The table below lists the minimum direct gap, volume per atom, formation energy and effective electron mass of 19 crystals that contain zirconium, all calculated with r2SCAN in the unnamed code.

```
crystal               minimum direct gap (eV)  volume per atom (Å³)  formation energy (eV/atom)  electron mass (mₑ)
Sr2ZrHfO6 (I4/m)                        4.502                  13.8                     -3.6168                 0.7
Zr2HfO6 (P-3m1)                         4.221                  10.9                     -3.7009                 1.0
Ba3Zr2HfO9 (P-3m1)                      4.053                  14.8                     -3.6180                 0.5
Ba3ZrHf2O9 (P4/mmm)                     4.039                  14.7                     -3.6357                 0.5
Zr4HfO10 (Immm)                         4.027                  10.9                     -3.6967                 0.9
Ba4SrZr5O15 (Cmmm)                      3.900                  14.7                     -3.5883                 0.5
ZrTiO4 (Pmn2_1)                         3.881                  18.9                     -3.3817                 1.0
Ba3ZrSn2O9 (P-3m1)                      3.768                  14.3                     -2.8612                 0.3
Ba4Zr3SnO12 (P4/mmm)                    3.715                  14.7                     -3.3203                 0.6
Mg2ZrTiO6 (I4mm)                        3.708                  13.5                     -3.0008                 0.5
PbZrO3 (P4mm)                           3.077                  14.6                     -2.7099                 0.3
Ba2ZrTiO6 (P4mm)                        2.895                  14.0                     -3.5059                 0.7
Zr2TiSnO8 (I-42m)                       2.708                  11.0                     -3.0756                 1.4
Zr3SnPb2O9 (P-3m1)                      2.644                  14.5                     -2.5989                 0.3
Ba4Zr3TiO12 (P4/mmm)                    2.430                  14.4                     -3.5400                 0.8
ZrGeO4 (P-4m2)                          1.763                  10.7                     -2.4855                 0.3
ZrS2 (Pca2_1)                           1.458                  20.2                     -1.7310                 1.0
ZrSiGeN4 (Cm)                           0.595                  11.1                     -0.7176                 0.2
Zr2HfTiSe8 (P-4m2)                      0.327                  23.4                     -1.1558                 0.2
```

The minimum direct gap is largest for Sr2ZrHfO6, at 4.502 eV, and smallest for Zr2HfTiSe8, at 0.327 eV. Crystals with a larger minimum direct gap tend to have a lower formation energy. You can see an exception in Ba3ZrSn2O9 and Ba4Zr3TiO12: Ba3ZrSn2O9 has the larger minimum direct gap of the two, 3.768 eV compared with 2.430 eV, and still its formation energy (-2.8612 eV/atom) is higher than that of Ba4Zr3TiO12 (-3.5400 eV/atom). You will find one more exception when you look at Sr2ZrHfO6 and Zr4HfO10: the minimum direct gap of Sr2ZrHfO6 is larger, 4.502 eV against 4.027 eV, while its formation energy is still higher, -3.6168 eV/atom compared with -3.6967 eV/atom. The 16 crystals that contain oxygen have a mean minimum direct gap of 3.458 eV, while the others average 0.793 eV.